# Calculated effective electron mass and band gap for crystals that contain oxygen

This entry holds the effective electron mass and band gap of 8 crystals that contain oxygen, as calculated with SCAN+rVV10 in VASP. The crystal structures had been relaxed with HSE06 before these calculations.

```
crystal	structure	electron mass (mₑ)	band gap (eV)
Zn4SiGe3O12	R3	0.3	2.8
Zn4Si3GeO12	R3	0.3	3.8
Sr4Cu4Se2SOF4	I4mm	0.3	1.0
Al2O3	R-3c	0.4	7.1
Bi2SeO6	Ccce	0.5	2.6
Sr2ScBiO6	R-3	0.6	2.8
Ca2PtO4	Pbam	0.9	1.5
YVO4	I4_1/amd	1.1	3.4
```

The band gap is largest for Al2O3, with 7.1 eV, and smallest for Sr4Cu4Se2SOF4, with 1.0 eV. Across these crystals, the band gap does not follow the effective electron mass in any obvious way.